Below are 13 crystals of space group C2/m. We calculated their density, formation energy and mean nearest-neighbour distance with PBEsol, using SIESTA. The column with mean atomic mass is not a result of the calculations. It follows directly from the formula.

| crystal | density (g/cm³) | mean atomic mass (u) | formation energy (eV/atom) | mean nearest-neighbour distance (Å) |
|---|---|---|---|---|
| ScInO3 | 5.5 | 42 | -2.6351 | 2.0510 |
| NbMo3O8 | 6.4 | 42 | -2.2799 | 1.9733 |
| Y2ScGaN4 | 5.7 | 44 | -1.6047 | 2.2367 |
| Nb6C5 | 7.8 | 56 | -0.7185 | 2.1401 |
| TaNbC2 | 11.2 | 74 | -0.6963 | 2.2084 |
| TiMo2SnSe8 | 6.1 | 83 | -0.5861 | 2.5593 |
| Sn4TeSe2S | 6.0 | 99 | -0.4680 | 2.9690 |
| Sn2Pb2Te3Se | 7.3 | 139 | -0.3935 | 3.0984 |
| TiMo2SnTe8 | 6.8 | 115 | -0.2218 | 2.7536 |
| Cu3Au4PdSn4 | 11.9 | 130 | -0.1373 | 2.6830 |
| Si4Ge | 2.9 | 37 | 0.0089 | 2.3719 |
| Au2PdPt12 | 20.7 | 189 | 0.0136 | 2.7598 |
| NiCu2 | 9.4 | 62 | 0.0374 | 2.4725 |

Of all crystals in the table, Sn2Pb2Te3Se has the largest mean nearest-neighbour distance (3.0984 Å). NbMo3O8 has the smallest mean nearest-neighbour distance (1.9733 Å). Compare the mean atomic mass and mean nearest-neighbour distance columns. Mostly, where the mean atomic mass is higher, the mean nearest-neighbour distance is larger too. Take Nb6C5 and Si4Ge. The mean atomic mass of Nb6C5 is higher (56 u vs. 37 u), but its mean nearest-neighbour distance is smaller (2.1401 Å vs. 2.3719 Å). This goes against the trend. Likewise, Cu3Au4PdSn4 does not follow the trend when set against Sn4TeSe2S. Its mean atomic mass is higher (130 u versus 99 u). But its mean nearest-neighbour distance is smaller (2.6830 Å versus 2.9690 Å).